Below are the density, elastic constant C12 and elastic constant C13 of 13 crystals of space group P-4m2, obtained from PBE calculations in VASP 6.6.1.

| crystal | density (g/cm³) | C12 (GPa) | C13 (GPa) |
|---|---|---|---|
| Rb3K3Cu2O2 | 2.7 | 6.5 | 6.57 |
| Al2GaInP4 | 3.4 | 29.1 | 55.16 |
| AlBAs2 | 4.2 | 24.1 | 56.31 |
| GaAlAs2 | 4.3 | 22.2 | 45.25 |
| Ga3AlAs4 | 4.7 | 21.1 | 43.85 |
| NbSiC2 | 4.8 | 80.9 | 141.23 |
| ScInN2 | 5.1 | 65.6 | 110.96 |
| ZnCuO2 | 5.5 | 73.6 | 121.94 |
| CdHgS2 | 5.9 | 31.6 | 46.90 |
| Cu2SeO | 5.9 | 57.2 | 85.38 |
| Ge2SnPb | 6.2 | 18.3 | 29.77 |
| HgCdTe2 | 6.4 | 18.7 | 29.34 |
| ZrTiPd2Sn2 | 7.8 | 71.4 | 90.10 |

Ordered by elastic constant C12, the crystals fall roughly into the same order of elastic constant C13. Compared with AlBAs2, CdHgS2 has a higher elastic constant C12 (31.6 GPa against 24.1 GPa) but a lower elastic constant C13 (46.90 GPa against 56.31 GPa), contrary to the trend. Of the crystals listed, 4 contain aluminium. Their elastic constant C12 averages 24.1 GPa, that of the others 47.1 GPa.

Calculated with PBE, volumes are usually slightly above measured values and densities slightly below.